Comparing energy above the bulk, electron affinity, ionisation energy and minimum direct gap across sheets that contain oxygen

The table gives calculated values for 10 sheets that contain oxygen. It shows the energy above the bulk, electron affinity, ionisation energy and minimum direct gap. We used r2SCAN+D3(BJ) in GPAW 26.7.0 for all of them.

| crystal | form | energy above the bulk (J/m²) | electron affinity (eV) | ionisation energy (eV) | minimum direct gap (eV) |
|---|---|---|---|---|---|
| TeSeO6 | 2 layers | 0.3 | 6.5 | 9.5 | 3.29 |
| AlClO | single layer | 0.2 | 1.3 | 8.2 | 7.22 |
| Ge2CO2 | 3 layers | 0.5 | 5.7 | 7.8 | 2.08 |
| SbAsO4 | 2 layers | 0.5 | 2.7 | 6.7 | 3.99 |
| Ge3Sb2O9 | single layer | 0.6 | 1.9 | 6.7 | 4.75 |
| AlHO2 | 2 layers | 1.0 | 0.7 | 6.0 | 5.23 |
| ScHO2 | 2 layers | 0.9 | 0.7 | 5.6 | 4.96 |
| Bi2S2O | single layer | 0.6 | 3.9 | 5.1 | 1.11 |
| ZnCdH4O4 | single layer | 0.6 | 1.5 | 4.3 | 2.87 |
| SnO | 4 layers | 0.5 | 3.9 | 4.3 | 2.06 |

The electron affinity and the minimum direct gap tend to move in opposite directions. A crystal with a larger electron affinity usually has a smaller minimum direct gap. Compare TeSeO6 with Bi2S2O. The electron affinity is larger for TeSeO6 (6.5 eV) than for Bi2S2O (3.9 eV). But the minimum direct gap of TeSeO6 (3.29 eV) is larger than that of Bi2S2O (1.11 eV). Of all the crystals, AlClO has the largest minimum direct gap (7.22 eV). Bi2S2O has the smallest minimum direct gap (1.11 eV).